## Crystals that contain carbon: effective electron mass and minimum direct gap

We calculated the effective electron mass and minimum direct gap of 6 crystals that contain carbon with mBJ, using VASP, and the results are listed below. Structure relaxation was done beforehand, using HSE06+D3. Unlike the other columns, the mean atomic mass is taken from the formula and not from the calculations.

```
crystal         electron mass (mₑ)  mean atomic mass (u)  minimum direct gap (eV)
H4CN2O (Pnma)                 5.60                  7.51                     7.35
H4CSN2 (Pnma)                 1.82                  9.51                     4.79
CO2 (Cmce)                    2.34                 14.67                     9.96
H4SeCN2 (Pnma)                1.92                 15.38                     4.34
TeH4CN2 (Pnma)                1.77                 21.46                     3.60
CS2 (Cmce)                    2.40                 25.38                     4.01
```

If you compare pairs of crystals, the one with the larger minimum direct gap mostly has the lower mean atomic mass. The tendency does not hold for CO2 and H4CN2O. The minimum direct gap of CO2 is 9.96 eV and that of H4CN2O is 7.35 eV, but the mean atomic mass of CO2 (14.67 u) is higher than that of H4CN2O (7.51 u). The largest minimum direct gap in the table belongs to CO2 (9.96 eV). The smallest minimum direct gap belongs to TeH4CN2 (3.60 eV).